Table of band gaps: crystals that contain cadmium

PBE calculations in FLEUR gave the band gaps listed here for 11 crystals that contain cadmium. The mean atomic mass is not a calculated result but follows from the formula.

\begin{tabular}{lrrr}
\hline
crystal & structure & band gap (eV) & mean atomic mass (u) \\
\hline
Mg8ZnCdO10 & R-3m & 2.25 & 27 \\
LiCdF3 & cubic perovskite & 1.57 & 35 \\
MgCdS2 & P4/mmm & 0.24 & 50 \\
MgCdS2 & R3m & 1.85 & 50 \\
CdZnS2 & R3m & 1.29 & 60 \\
Mg3Zn2CdTe6 & P3m1 & 1.07 & 90 \\
TiCd2 & P6\_3/mmc & 0.00 & 91 \\
RbCd4As3 & R-3m & 0.00 & 95 \\
CdSnSe2 & P3m1 & 0.68 & 97 \\
MnCdTe2 & R3m & 0.41 & 106 \\
Hf2Cd & I4/mmm & 0.00 & 156 \\
\hline
\end{tabular}

The band gap mostly falls as the mean atomic mass rises: a higher mean atomic mass tends to come with a smaller band gap. Compare MnCdTe2 and TiCd2: the mean atomic mass is 106 u against 91 u, so higher for MnCdTe2, but the band gap of MnCdTe2, 0.41 eV, is larger than the 0.00 eV of TiCd2. Averaged over the 3 crystals that contain zinc, the band gap is 1.54 eV, against 0.59 eV for the remainder.